Films that contain oxygen: minimum direct gap and ionisation energy

The following table gives the minimum direct gap and ionisation energy of 7 films that contain oxygen. The values are results of HSEsol calculations carried out in VASP. Geometries were taken from a prior relaxation with PBE.

| crystal | crystal structure | film | minimum direct gap (eV) | ionisation energy (eV) |
|---|---|---|---|---|
| CaHfTeO2(100) | I4mm | 7.6 Å | 1.90 | 3.48 |
| Bi2SeO2(101) | I4/mmm | 11.2 Å | 2.17 | 5.18 |
| CeO2(111) | fluorite | 6.3 Å | 3.44 | 7.21 |
| MgO(110) | rock salt | 18.0 Å | 3.52 | 5.83 |
| SiGeO4(010) | Cmmm | 12.4 Å | 3.79 | 9.07 |
| SiO2(0001) | P3_221 | 5.5 Å | 5.10 | 9.60 |
| HfTiO4(100) | Pmn2_1 | 3.9 Å | 5.90 | 8.74 |

Of the crystals in the table, SiO2(0001) has the highest ionisation energy, at 9.60 eV, and CaHfTeO2(100) the lowest, at 3.48 eV. The ionisation energy and the minimum direct gap broadly go together: crystals whose ionisation energy is higher mostly have a larger minimum direct gap. The tendency fails for CeO2(111) relative to MgO(110): the ionisation energy is higher for CeO2(111) (7.21 eV, as against 5.83 eV), whereas the minimum direct gap is smaller (3.44 eV, as against 3.52 eV).